The table lists the Young's modulus and volume per atom of 13 crystals of space group P2_13, calculated with PBEsol in Quantum ESPRESSO.

| crystal | Young's modulus (GPa) | volume per atom (Å³) |
|---|---|---|
| ZrSO | 146.0 | 15.2 |
| HfSO | 162.7 | 15.0 |
| GaPd | 155.1 | 14.5 |
| AlPt | 215.9 | 14.4 |
| AlPd | 188.7 | 14.3 |
| GaRh | 200.8 | 13.8 |
| AlRu | 222.7 | 13.7 |
| ReSi | 281.9 | 13.5 |
| OsSi | 229.2 | 13.3 |
| TcSi | 295.8 | 13.2 |
| NaO3F | 25.9 | 12.1 |
| FeSi | 381.8 | 10.7 |
| CoSi | 325.0 | 10.5 |

A tendency is seen for the Young's modulus to be lower where the volume per atom is larger. Against this tendency, the Young's modulus of AlPt (215.9 GPa) is higher than that of NaO3F (25.9 GPa), even though the volume per atom of AlPt (14.4 Å³) is larger than that of NaO3F (12.1 Å³).